Surface energy and maximum atomic spin moment of films that contain nickel

Calculations with PBE in VASP yielded the surface energy and maximum atomic spin moment of 9 films that contain nickel, which are listed below.

```
crystal         crystal structure    film  surface energy (J/m²)  max. spin moment of an atom (μB)
NiCu(110)                    C2/m   4.8 Å                    2.0                             0.532
Ni2Pd(11-20)                P-3m1   5.3 Å                    1.8                             0.861
NiAs2O6(11-20)              P-31m   7.3 Å                    1.0                             1.599
FeNiB2(010)                  Amm2   5.8 Å                    2.8                             2.002
Fe4Ni3(110)                  C2/m  11.8 Å                    2.1                             2.738
Fe2CoNi(100)                I-4m2   3.5 Å                    2.2                             2.923
FeNi(010)                  P4/mmm   7.2 Å                    2.2                             2.964
MnNiGe(11-20)            P6_3/mmc   8.2 Å                    1.4                             3.259
MnNi2(110)                 I4/mmm   5.6 Å                    1.9                             3.891
```

A comparison of the surface energy with the maximum atomic spin moment reveals no clear trend for the crystals listed. The surface energy is highest for FeNiB2(010) (2.8 J/m²) and lowest for NiAs2O6(11-20) (1.0 J/m²). The 4 crystals that contain iron have a mean surface energy of 2.3 J/m², compared with 1.6 J/m² for the remainder.